This table gathers maximum atomic spin moment and maximum gap near the Fermi level for 7 point defects in crystals that contain magnesium. All of them came from r2SCAN+D3(BJ) calculations run in VASP 6.6.1. All crystal structures had been relaxed beforehand using PBEsol.

| crystal | crystal structure | defect | max. spin moment of an atom (μB) | max. gap near the Fermi level (eV) |
|---|---|---|---|---|
| Mg3H3N | Pm-3m | H vacancy, cell of 55 atoms | 0.028 | 1.729 |
| MgGeN2 | P3m1 | Ge-on-Mg antisite, cell of 36 atoms | 0.000 | 0.637 |
| SrMgSe2 | R-3m | 25% Br, −1.5% biaxial strain in the (0001) plane | 0.131 | 1.692 |
| MgZn5O6 | P3m1 | 16.7% N | 0.653 | 0.266 |
| MgGa2O4 | Imma | Mg vacancy, cell of 27 atoms | 0.350 | 2.520 |
| MgZn4O5 | Cm | Zn vacancy (site 3 of 4), cell of 29 atoms | 0.269 | 1.776 |
| Mg2GeSnO6 | R3 | Sn vacancy, cell of 39 atoms | 0.573 | 2.565 |

At one end of the range was the Sn vacancy in Mg2GeSnO6, with a maximum gap near the Fermi level of 2.565 eV. At the other was MgZn5O6 with 16.7% N, with 0.266 eV. Knowing the maximum atomic spin moment of a crystal here said little about its maximum gap near the Fermi level.